Calculated volumes per atom of crystals of space group Imm2

Listed below are 17 crystals of space group Imm2 together with their volumes per atom, as calculated in SIESTA at the LDA level. We include the mean atomic mass for comparison, but it is derived from the formula rather than from the calculations.

```
crystal,mean atomic mass (u),volume per atom (Å³)
BaSr3BiSb,121.82,36.3
GaIn2BiSb2,125.31,33.1
Hg5TeSe2S2,135.26,28.2
In2Se3,93.31,27.4
ZnCd2Hg2Se5,108.62,26.7
Cu2GeTe3,97.09,26.2
Mg5TeSe2S2,47.12,25.7
GaIn4As4N,84.27,23.7
AlGa2As3,65.20,22.5
CuAuSn2,124.48,19.9
Si4GeC,32.83,16.8
Si2GeSnC2,45.26,14.6
TiVP2,40.19,13.8
YScInN3,48.45,12.5
TiNbIr2O8,54.43,10.6
NbIr2RuO8,58.87,10.6
NbRhIr2O8,59.02,10.6
```

The volume per atom and the mean atomic mass tend to rise together: a larger volume per atom mostly goes with a higher mean atomic mass. Compare Si4GeC with TiNbIr2O8. The volume per atom is 16.8 Å³ for Si4GeC and 10.6 Å³ for TiNbIr2O8, so Si4GeC has the larger volume per atom, but its mean atomic mass is lower: 32.83 u against 54.43 u. A further exception is In2Se3, which has a larger volume per atom than CuAuSn2 (27.4 Å³ compared with 19.9 Å³) but a lower mean atomic mass (93.31 u compared with 124.48 u). If we separate out the 3 crystals that contain iridium, their mean volume per atom comes to 10.6 Å³, compared with 23.4 Å³ for the rest. Compare Cu2GeTe3 and Mg5TeSe2S2: their volumes per atom are almost equal, at 26.2 Å³ and 25.7 Å³, whereas their mean atomic masses differ markedly, at 97.09 u and 47.12 u.